## Computed Debye temperature and mean nearest-neighbour distance of crystals that contain sulfur

The Debye temperature and mean nearest-neighbour distance of 6 crystals that contain sulfur were determined by PET-OMAD-S calculations in UPET and are presented below. Calculations of this sort leave open whether all the crystals can be produced, as some of them have not been realised beyond theory.

```
crystal      structure  elastic Debye temperature (K)  mean nearest-neighbour distance (Å)
LiIn2BiS2        I-4m2                          169.4                               2.5345
Li2HgSnSe3S         Cm                          181.4                               2.4617
NaSrLiGeS4         I-4                          246.8                               2.4156
YVS4          I4_1/amd                          275.6                               2.2359
Al2Ga2Se3S3         Cm                          319.0                               2.3624
Li2TiCu2S4          Cm                          332.8                               2.2947
```

The data indicate an inverse tendency: where the mean nearest-neighbour distance is larger, the Debye temperature is mostly lower. A counterexample is given by Al2Ga2Se3S3 and YVS4. With a mean nearest-neighbour distance of 2.3624 Å, Al2Ga2Se3S3 exceeds YVS4 (2.2359 Å) in this respect, but its Debye temperature, 319.0 K, is higher than the 275.6 K found for YVS4. The largest mean nearest-neighbour distance in the table, 2.5345 Å, belongs to LiIn2BiS2, and the smallest, 2.2359 Å, to YVS4.